## Films that contain palladium: calculated net spin moment per atom and work function

For 17 films that contain palladium, the net spin moment per atom and work function given below were obtained from PBEsol calculations performed in Quantum ESPRESSO 7.5.

| crystal | crystal structure | film | net moment per atom (μB) | work function (eV) |
|---|---|---|---|---|
| NiPd(001) | C2/m | 17.3 Å | 0.536 | 5.005 |
| MnPdTe2(10-10) | P-3m1 | 7.1 Å | 0.942 | 4.723 |
| Co2NiPd(110) | Pmmm | 6.2 Å | 1.224 | 5.132 |
| MnPd(110) | CsCl type | 17.4 Å | 2.220 | 4.617 |
| Ni2Pd(11-20) | CdI2 type | 3.9 Å | 0.655 | 4.722 |
| MnCoNiPd(110) | Pmm2 | 6.4 Å | 1.649 | 4.861 |
| SrFePdGe2(100) | I-4m2 | 8.5 Å | 0.367 | 3.901 |
| CoNiPd2(110) | Pmmm | 4.3 Å | 0.830 | 5.181 |
| CoNi2Pd2(110) | I4mm | 7.4 Å | 0.819 | 4.997 |
| Fe2PdPt(110) | Pmmm | 6.5 Å | 1.724 | 5.009 |
| FeNiPd(010) | Imm2 | 8.8 Å | 1.343 | 4.668 |
| CoPd(11-20) | WC type | 5.3 Å | 1.164 | 4.664 |
| FePd(11-20) | R-3m | 5.4 Å | 1.661 | 4.531 |
| CrCo2Pd3O6(010) | C2/m | 8.5 Å | 0.358 | 4.545 |
| Co2Pd7(311) | – | 10 Å, Co at the surface | 0.740 | 4.627 |
| Ni2Au5Pd3(11-20) | – | 7 Å, Ni at the surface | 0.221 | 5.047 |
| Fe3Ni5Pd2B10(010) | – | 7 Å, Pd at the surface | 0.076 | 4.935 |

The work function ranges from 3.901 eV for SrFePdGe2(100) to 5.181 eV for CoNiPd2(110). The work function shows no systematic dependence on the net spin moment per atom among these crystals. The 9 crystals that contain nickel have a mean work function of 4.950 eV, the others one of 4.577 eV.